The substitution energy and distance to the site's neighbours shown here for 11 tin-doped crystals come from PBE calculations run in VASP.

| crystal | crystal structure | defect | substitution energy (eV) | mean distance to neighbours (Å) |
|---|---|---|---|---|
| Al2GaInP4 | P-42m | Sn-doped, cell of 32 atoms | 1.28 | 2.55 |
| Al2CdTe4 | I-4 | Sn-doped, cell of 35 atoms | 1.24 | 2.95 |
| AlInS3 | R3c | Sn-doped, cell of 30 atoms | 0.91 | 2.70 |
| RbLaAl2As2 | Pm | Sn-doped, cell of 24 atoms | 1.21 | 2.84 |
| ScInN2 | P-3m1 | Sn-doped, cell of 36 atoms | 0.35 | 2.25 |
| SiGeO4 | P-42_1m | Sn-doped, cell of 24 atoms | 0.84 | 2.02 |
| ZrSi2Ge3N8 | Imm2 | Sn-doped, cell of 28 atoms | 0.98 | 2.14 |
| Sb | R-3m | Sn-doped, cell of 32 atoms | 0.00 | 2.97 |
| RuSi | CsCl type | Sn-doped, cell of 32 atoms | 2.19 | 2.64 |
| GaN | zinc blende | Sn-doped, cell of 54 atoms | 7.75 | 2.37 |
| LaSc2AlO6 | R3 | Sn-doped, cell of 40 atoms | 4.34 | 2.27 |

At 2.97 Å, the distance to the site's neighbours of Sn-doped Sb is the largest distance to the site's neighbours here. The smallest distance to the site's neighbours is that of Sn-doped SiGeO4, at 2.02 Å. The substitution energy doesn't follow the distance to the site's neighbours in any obvious pattern across this table. Sn-doped ScInN2 and Sn-doped LaSc2AlO6 nearly match in distance to the site's neighbours (2.25 Å and 2.27 Å), while their values of substitution energy, 0.35 eV and 4.34 eV, are clearly apart. The mean distance to the site's neighbours is 2.25 Å across the 3 crystals that contain nitrogen, compared with 2.62 Å across the others. These are neutral defects, with energies given for exchange of atoms with the pure elements.